For 13 crystals that contain phosphorus, the maximum lasting d-shell moment and maximum instantaneous d-shell moment were computed at the PBEsol+DMFT level with w2dynamics. The results are collected in the table. Prior to these calculations, all structures were relaxed using r2SCAN. The DMFT results are for the paramagnetic state at 600 K. Mean atomic masses are obtained from the formulas alone and were not calculated.

\begin{tabular}{lrrrr}
\hline
crystal & structure & mean atomic mass (u) & max. lasting moment of a d shell (μB) & max. instantaneous moment of a d shell (μB) \\
\hline
TaWMoP3 & R3 & 92.28 & 0.1 & 1.733 \\
GaNi5P & P4/mmm & 56.31 & 0.0 & 0.994 \\
Nb2P3 & P-6m2 & 55.75 & 0.1 & 1.721 \\
GaRh5P & P4/mmm & 87.89 & 0.1 & 1.249 \\
MoP2 & Pa-3 & 52.63 & 2.0 & 2.553 \\
HfRhP & half-Heusler & 104.12 & 0.0 & 1.187 \\
CrP2 & C2/m & 37.98 & 0.1 & 1.835 \\
Mo3PC2 & R32 & 57.14 & 0.1 & 1.717 \\
Nb2V2Si4As3P & I4mm & 54.65 & 0.1 & 1.796 \\
MoP2 & C2/m & 52.63 & 0.1 & 1.712 \\
ScPdP & half-Heusler & 60.78 & 0.0 & 0.794 \\
CrWPO & P4/nmm & 70.70 & 3.4 & 3.524 \\
Ta2V2Si4AsP3 & I4mm & 62.00 & 0.1 & 1.787 \\
\hline
\end{tabular}

The maximum instantaneous d-shell moment ranges from 0.794 μB for ScPdP to 3.524 μB for CrWPO. The maximum lasting d-shell moment is mostly larger where the maximum instantaneous d-shell moment is larger.